For 10 crystals that contain potassium, the band gaps were calculated with PBE+D4 using CP2K and are given below. The geometries were taken from an earlier relaxation with PBEsol. The mean atomic mass is derived from the composition and does not depend on the calculations. Calculations of this kind cannot tell whether each of these crystals can be prepared, and some of them exist only on paper.

\begin{tabular}{lrrr}
\hline
crystal & structure & band gap (eV) & mean atomic mass (u) \\
\hline
KCaLuH6 & P-6m2 & 1.83 & 28.91 \\
K2S3 & Cmc2\_1 & 1.28 & 34.88 \\
K2SeS2 & Cmc2\_1 & 1.02 & 44.26 \\
KLuZnH6 & P3m1 & 0.99 & 31.72 \\
KLuCdH6 & P3m1 & 0.82 & 36.95 \\
KLiSe2 & P6\_3/mmc & 0.75 & 51.00 \\
K2GaAgCl6 & Fm-3m & 0.71 & 46.85 \\
K5AuAs2 & P6\_3/mmc & 0.42 & 67.79 \\
K2GaCuCl6 & Fm-3m & 0.00 & 42.42 \\
K2GaAuCl6 & Fm-3m & 0.00 & 55.76 \\
\hline
\end{tabular}

In general, the band gap is smaller where the mean atomic mass is higher. KLiSe2 does not follow this tendency: its mean atomic mass is higher than that of K2GaCuCl6 (51.00 u compared with 42.42 u), yet its band gap is larger (0.75 eV compared with 0.00 eV).